Listed below are 15 crystals of three elements together with their minimum optical phonon frequency, maximum zone-centre phonon frequency without LO shift and density. These values were obtained from PET-OMAD-S calculations in UPET. It should be kept in mind that the mean atomic mass follows from the composition and was not calculated.

```
crystal  structure  min. optical phonon at Γ (cm⁻¹)  max. phonon at Γ, no LO shift (cm⁻¹)  mean atomic mass (u)  density (g/cm³)
LiCdPt6     P4/mmm                               76                                   391                161.23            17.99
Hg8SeS7       P3m1                               12                                   282                119.26             7.69
NbWMo2        Cmmm                               97                                   241                117.16            12.22
CdHg4S5        R3m                               18                                   284                107.51             7.08
InAuS2       I-42d                              −42                                   296                 93.98             6.58
BaSiGe         R3m                               86                                   291                 79.35             4.79
KCd4P3        R-3m                               37                                   269                 72.71             5.08
TiNbGe4       F222                              107                                   295                 71.88             7.61
WMo2C3       P-6m2                              155                                   724                 68.63            11.15
CuAgO         Cmme                               21                                   679                 62.47             6.99
LiNi2Sn    Heusler                              154                                   412                 60.76             7.80
Zn3GaN       Pm-3m                              −73                                   397                 55.97             6.63
Li2W3O9      P-3m1                              −86                                   909                 50.67             6.88
CrW3O12         Cm                              −59                                  1023                 49.72             6.07
HfSi4C5       P3m1                               40                                   913                 35.09             5.11
```

- The maximum zone-centre phonon frequency without LO shift ranges from 241 cm⁻¹ for NbWMo2 to 1023 cm⁻¹ for CrW3O12.
- The data indicate that mean atomic mass and maximum zone-centre phonon frequency without LO shift tend to move in opposite directions. A higher mean atomic mass is mostly accompanied by a lower maximum zone-centre phonon frequency without LO shift.
- One exception is LiCdPt6, compared with KCd4P3. Although the mean atomic mass of LiCdPt6 is higher (161.23 u against 72.71 u), its maximum zone-centre phonon frequency without LO shift (391 cm⁻¹) is higher than that of KCd4P3 (269 cm⁻¹).
- Separating the 3 crystals that contain oxygen from the rest gives mean maximum zone-centre phonon frequencies without LO shift of 870 cm⁻¹ and 400 cm⁻¹, respectively.

Negative values in the phonon frequency table should be read as imaginary frequencies. Their presence means that the structure, as given, is not stable.